Computed transverse speed of sound, maximum zone-centre phonon frequency without LO shift and elastic constant C11 for crystals of space group P31m

Here we compare 8 crystals of space group P31m by their transverse speed of sound, maximum zone-centre phonon frequency without LO shift and elastic constant C11. Every value comes from a PBEsol calculation in VASP.

```
crystal     transverse speed of sound (km/s)  max. phonon at Γ, no LO shift (cm⁻¹)  C11 (GPa)
Si5PbC6                                 5.51                                876.84        427
Al5GaN6                                 5.59                                723.01        374
Hg6TeS5                                 1.39                                276.87         76
CdHg5Te6                                1.34                                147.85         60
Cd6TeS5                                 1.80                                291.07         80
MgZn2Cd3O6                              2.05                                546.89        144
In6As5N                                 2.15                                478.60        101
Al5InP6                                 3.83                                443.58        144
```

Where the elastic constant C11 is higher, the maximum zone-centre phonon frequency without LO shift tends to be higher too. With an elastic constant C11 of 144 GPa, Al5InP6 outranks In6As5N at 101 GPa. Its maximum zone-centre phonon frequency without LO shift, however, comes out lower: 443.58 cm⁻¹ for Al5InP6 against 478.60 cm⁻¹ for In6As5N.